### Crystals that contain tungsten: calculated Debye temperature and Poisson's ratio

Using PET-OMat-S in UPET 0.3.1, we calculated the Debye temperature and Poisson's ratio of 12 crystals that contain tungsten, which the table below summarizes.

```
crystal	elastic Debye temperature (K)	Poisson's ratio
W3Mo2Si10 (C2/m)	603.2	0.196
Al10WMo (P321)	597.9	0.214
K2WSnO6 (P4/mmm)	548.0	0.224
Ti3Al2W3C4 (P3m1)	507.6	0.250
Hf2CrWN2 (P4mm)	451.2	0.273
MgMnW2O8 (P-1)	444.0	0.291
TaWO5 (Amm2)	436.8	0.334
ZrWO5 (Pm)	424.8	0.264
Ni5IrWMo (Amm2)	396.4	0.326
Hf3WSi8 (Amm2)	381.3	0.278
FeW3 (R-3m)	353.7	0.320
TaW4 (Fmmm)	327.3	0.314
```

Of the crystals in the table, TaWO5 has the highest Poisson's ratio (0.334) and W3Mo2Si10 the lowest Poisson's ratio (0.196). The Debye temperature mostly decreases as the Poisson's ratio increases. TaWO5 departs from this trend. Its Poisson's ratio is higher than that of Hf3WSi8 (0.334 against 0.278), yet its Debye temperature is higher (436.8 K against 381.3 K). MgMnW2O8 and ZrWO5 likewise do not follow the tendency. The Poisson's ratio is higher for MgMnW2O8 (0.291) than for ZrWO5 (0.264), whereas the Debye temperature is higher for MgMnW2O8 (444.0 K) than for ZrWO5 (424.8 K).